**Crystals of space group P4mm that contain tin: mean nearest-neighbour distance, density and density of states near the Fermi level**

Each row gives mean nearest-neighbour distance, density and density of states near the Fermi level for one of 17 crystals of space group P4mm that contain tin. The numbers were calculated with PBEsol, using VASP 6.6.1.

```
crystal      mean nearest-neighbour distance (Å)  density (g/cm³)  DOS within 0.2 eV of the Fermi level (states/eV per atom)
LiSnS3                                     2.480            3.114                                                        0.3
CaSnS3                                     2.523            3.287                                                        0.2
Al2CuSn                                    2.715            5.670                                                        0.3
SrCaRuSnO6                                 2.102            5.845                                                        0.4
Ti2Ga2GeSn                                 2.648            6.711                                                        0.6
InCuSn                                     2.883            8.081                                                        0.4
HgSn2Pb2Te5                                3.063            8.134                                                        0.3
Cu4SnAs                                    2.517            8.454                                                        0.3
MnCr3GaSn                                  2.479            8.619                                                        0.9
Mn3Cu3Sn2                                  2.680            8.873                                                        0.7
Mn3Fe3Sn2                                  2.635            8.887                                                        0.7
Mn3GaCo3Sn                                 2.466            8.934                                                        1.0
AlCoRuSn                                   2.594            9.129                                                        0.4
Mn3Co3Sn2                                  2.580            9.154                                                        1.2
CoCu2Sn                                    2.519            9.412                                                        0.6
Mn3Rh3Sn2                                  2.653           10.098                                                        1.0
Mn3Ru3Sn2                                  2.634           10.159                                                        1.0
```

In this table, density of states near the Fermi level and density tend to rise together. MnCr3GaSn and AlCoRuSn go against this tendency. MnCr3GaSn has the higher density of states near the Fermi level (0.9 states/eV per atom against 0.4 states/eV per atom), but its density is lower (8.619 g/cm³ against 9.129 g/cm³). The density ranges from 3.114 g/cm³ for LiSnS3 to 10.159 g/cm³ for Mn3Ru3Sn2.